For 11 films with (110) faces, the table reports the electron affinity, ionisation energy and minimum direct gap, computed at the HSE06@PBE level in GPAW. All calculations start from structures previously relaxed with PBEsol.

| crystal | crystal structure | film | electron affinity (eV) | ionisation energy (eV) | minimum direct gap (eV) |
|---|---|---|---|---|---|
| Rb4HCl3(110) | P4/mmm | 12.9 Å | 0.8 | 4.66 | 4.015 |
| CsRbCl2(110) | P4/mmm | 10.1 Å | 0.9 | 6.77 | 5.817 |
| NaF(110) | rock salt | 13.1 Å | 1.1 | 8.08 | 6.971 |
| Ba3Sr2S5(110) | – | 11 Å, Sr at the surface | 2.2 | 4.81 | 2.677 |
| PbS(110) | rock salt | 4.2 Å | 2.9 | 5.32 | 2.598 |
| MgZnO2(110) | P4/mmm | 6.4 Å | 2.9 | 5.83 | 4.226 |
| Si(110) | diamond | 15.4 Å, H-capped | 3.5 | 4.99 | 1.483 |
| AlGaO3(110) | C2/m | 11.6 Å | 3.5 | 7.24 | 3.736 |
| CdTe(110) | – | 14 Å, Te at the surface | 3.7 | 5.63 | 1.960 |
| Ga2InN3(110) | – | 10 Å, In at the surface | 4.3 | 5.47 | 1.158 |
| SnO2(110) | rutile | 6.7 Å | 6.5 | 9.11 | 2.654 |

Within the table, the minimum direct gap is largest for NaF(110), at 6.971 eV, and smallest for Ga2InN3(110), at 1.158 eV. A larger minimum direct gap goes, for most of the crystals, with a smaller electron affinity. The tendency does not hold for SnO2(110) and Si(110). Although the minimum direct gap of SnO2(110) is larger (2.654 eV compared with 1.483 eV), its electron affinity, 6.5 eV, is larger than that of Si(110), 3.5 eV.